### Calculated band gap and electron affinity of films with (10-10) faces

The table below lists the band gap and electron affinity of 10 films with (10-10) faces, and every value in it was calculated with PBE in CP2K.

```
crystal            crystal structure             film  band gap (eV)  electron affinity (eV)
Ge(10-10)                        R-3  9.4 Å, H-capped           0.31                   4.197
ZnSe(10-10)                 wurtzite           14.0 Å           1.53                   4.161
Zn2SeS(10-10)                 P6_3mc           10.3 Å           1.57                   4.026
AlP(10-10)                  wurtzite           16.8 Å           1.90                   4.011
MgZnO2(10-10)                   R-3m            5.3 Å           0.98                   4.005
HfSiC2(10-10)                 P6_3mc            8.8 Å           0.55                   4.000
Al3GaIn2N6(10-10)               P31m            9.9 Å           1.29                   3.961
Pb6SeS5(10-10)                 P-3m1           11.1 Å           0.85                   3.954
Li3YBi2(10-10)                 P-3m1            8.1 Å           0.27                   3.352
Cs2BrCl(10-10)                  R-3m            5.9 Å           3.89                   1.390
```

Knowing the electron affinity of a crystal in this table does not tell us much about its band gap, since the two show no clear relation here.